Point defects in crystals that contain tungsten: substitution energy, distance to the site's neighbours and change in volume per atom

Below are the substitution energy, distance to the site's neighbours and change in volume per atom of 13 point defects in crystals that contain tungsten. All values were calculated with PBE in VASP 6.6.1.

| crystal | crystal structure | defect | substitution energy (eV) | mean distance to neighbours (Å) | change in volume (%) |
|---|---|---|---|---|---|
| TiAl6W | P4/mmm | Hf-doped, cell of 32 atoms | 0.220 | 2.84 | 1.177 |
| K2WCl6 | Fm-3m | Rb-doped, cell of 36 atoms | -0.118 | 3.57 | 0.786 |
| Ti3WC4 | R-3m | Mo-doped, cell of 32 atoms | 1.423 | 2.17 | -0.059 |
| WMoO6 | Amm2 | Nb-doped, cell of 32 atoms | -0.636 | 1.90 | 0.382 |
| W2MoSi6 | Fmmm | Nb-doped, cell of 27 atoms | -0.390 | 2.65 | 0.809 |
| WSiC2 | R3m | Cr-doped, cell of 28 atoms | -0.192 | 2.02 | -0.901 |
| HfW2 | cubic Laves | V-doped, cell of 24 atoms | 1.677 | 3.17 | -1.138 |
| Na3WN3 | Cc | Cd-doped, cell of 28 atoms | 1.775 | 2.36 | -0.003 |
| NbWMoC3 | P3m1 | N-doped, cell of 24 atoms | -1.702 | 2.23 | -0.464 |
| WC | WC type | P-doped, +0.5% biaxial strain in the (0001) plane, cell of 36 atoms | 0.922 | 2.32 | 1.043 |
| BaWO4 | I4_1/a | Sr-doped, cell of 24 atoms | 0.069 | 2.72 | -3.209 |
| W3MoO12 | Amm2 | N-doped, cell of 32 atoms | 4.540 | 1.71 | 0.328 |
| Al4W | Cm | Cd-doped, cell of 30 atoms | 1.162 | 2.85 | 1.233 |

No clear connection between the distance to the site's neighbours and the change in volume per atom can be seen in this table. On average, the distance to the site's neighbours is 2.12 Å for the 4 crystals that contain molybdenum and 2.67 Å for the rest. The distance to the site's neighbours of Rb-doped K2WCl6, 3.57 Å, is the largest value in the table, and that of N-doped W3MoO12, 1.71 Å, is the smallest.

All defects are neutral. Their energies refer to atoms exchanged with the pure elements.